## A comparison of maximum atomic spin moment and maximum gap near the Fermi level among point defects in crystals that contain gallium

The following table summarises calculated maximum atomic spin moment and maximum gap near the Fermi level for 10 point defects in crystals that contain gallium, obtained with PBE+D3(BJ) in GPAW. The geometries were taken from an earlier relaxation with PBE.

| crystal | crystal structure | defect | max. spin moment of an atom (μB) | max. gap near the Fermi level (eV) |
|---|---|---|---|---|
| BaLaGaO4 | P2_12_12_1 | Cd-doped, cell of 28 atoms | 0.158 | 3.08 |
| Al5GaN6 | Cm | 8.33% C | 0.172 | 2.88 |
| AlGaO3 | C2/m | 16.7% Zn | 0.120 | 2.85 |
| GaAlN2 | P3m1 | Al vacancy, cell of 35 atoms | 0.240 | 1.99 |
| ZnGa2O4 | spinel | 12.5% N | 0.222 | 1.58 |
| AlGa5N6 | P31m | Ga vacancy (site 2 of 2), cell of 35 atoms | 0.240 | 1.50 |
| GaN | zinc blende | Ga vacancy, cell of 31 atoms | 0.227 | 1.12 |
| GaInCu2O4 | P-3m1 | Cu vacancy, cell of 31 atoms | 0.139 | 0.63 |
| Al5GaAsP5 | Pmm2 | P-on-Al antisite (next to 4 P), cell of 24 atoms | 0.000 | 0.50 |
| Al2Ga3InN6 | P3m1 | N interstitial, cell of 37 atoms | 0.223 | 0.44 |

Neither a rising nor a falling tendency of the maximum gap near the Fermi level with the maximum atomic spin moment can be made out in these data. At 3.08 eV, the maximum gap near the Fermi level of Cd-doped BaLaGaO4 is largest among these crystals, and at 0.44 eV, that of the N interstitial in Al2Ga3InN6 is smallest. The maximum atomic spin moment is nearly identical for ZnGa2O4 with 12.5% N and the N interstitial in Al2Ga3InN6, at 0.222 μB and 0.223 μB, but their maximum gap near the Fermi level differs markedly, being 1.58 eV and 0.44 eV respectively.